Table of minimum direct gaps for crystals of two elements

Below are minimum direct gaps for 11 crystals of two elements. They come from calculations with revPBE, carried out in FLEUR MaX-R8.1. Structural relaxation was done beforehand with PBEsol. The mean atomic mass is fixed by the formula and is not an output of the calculations.

```
crystal    structure  minimum direct gap (eV)  mean atomic mass (u)
Si3N4          Fd-3m                     3.49                 20.04
Si3N4         P6_3/m                     4.58                 20.04
MgO      zinc blende                     3.71                 20.15
BP       zinc blende                     3.43                 20.89
AlP         wurtzite                     2.49                 28.98
AlP      zinc blende                     3.36                 28.98
CaCl2           Pnnm                     5.59                 36.99
SrF2        fluorite                     7.45                 41.87
GeS              R3m                     0.31                 52.34
Lu2O3           R-3c                     4.23                 79.59
RuAs2           Pnnm                     0.83                 83.64
```

There is no clear link between minimum direct gap and mean atomic mass in this set.